Crystals of space group P2 that contain chlorine and their calculated lattice parameter b and lattice parameter c

For 9 crystals of space group P2 that contain chlorine, the lattice parameter b and lattice parameter c given in the table were obtained from PET-MAD-S 1.6+D3(BJ) calculations performed with UPET.

| crystal | b (Å) | c (Å) |
|---|---|---|
| HfTiBr6Cl2 | 7.6970 | 6.43 |
| TiBr3Cl | 7.6333 | 6.33 |
| ZrHfBr4Cl4 | 7.5955 | 6.45 |
| TiBr2Cl2 | 7.4343 | 6.26 |
| ZrHfCl8 | 7.3259 | 6.32 |
| HfSnCl8 | 7.3010 | 6.31 |
| ZrTiCl8 | 7.2707 | 6.21 |
| HfTiCl8 | 7.2519 | 6.21 |
| ScTaCl8 | 7.1960 | 6.21 |

A larger lattice parameter c is mostly found in crystals whose lattice parameter b is also larger. This trend does not hold for every pair, however. Of HfTiBr6Cl2 and ZrHfBr4Cl4, HfTiBr6Cl2 has the larger lattice parameter b (7.6970 Å against 7.5955 Å), yet its lattice parameter c (6.43 Å) is smaller than that of ZrHfBr4Cl4 (6.45 Å). For the 4 crystals that contain bromine, the mean lattice parameter c amounts to 6.37 Å, whereas the other crystals have a mean of 6.25 Å.